**Calculated mean nearest-neighbour distance and density of crystals that contain oxygen**

Using MACE, the mean nearest-neighbour distance and density of 9 crystals that contain oxygen were calculated with MACE-MPA-0. The results are set out in the table below.

```
crystal     structure  mean nearest-neighbour distance (Å)  density (g/cm³)
Si3GeO8          P312                                 1.63             2.35
SiGeO4             Pc                                 1.67             2.79
LaMgScO4         Aem2                                 2.04             4.92
BaCo2P2O8         R-3                                 1.74             4.44
LaAlO3             Cm                                 1.90             4.83
CaCuSnO4         I4mm                                 2.07             5.58
MgCd3O4          Pmmm                                 2.28             6.95
ZnPbO2         P3_121                                 2.09             7.72
BaSrScTaO6     P4/nmm                                 2.19             6.47
```

On the whole, the density is higher where the mean nearest-neighbour distance is larger, though the tendency is not without exceptions. The tendency has exceptions. One is MgCd3O4, which has a larger mean nearest-neighbour distance than ZnPbO2 (2.28 Å against 2.09 Å) but a density of 6.95 g/cm³, lower than the 7.72 g/cm³ of ZnPbO2.

The calculations leave open whether each of these crystals can be made, and some of them have so far existed only on paper.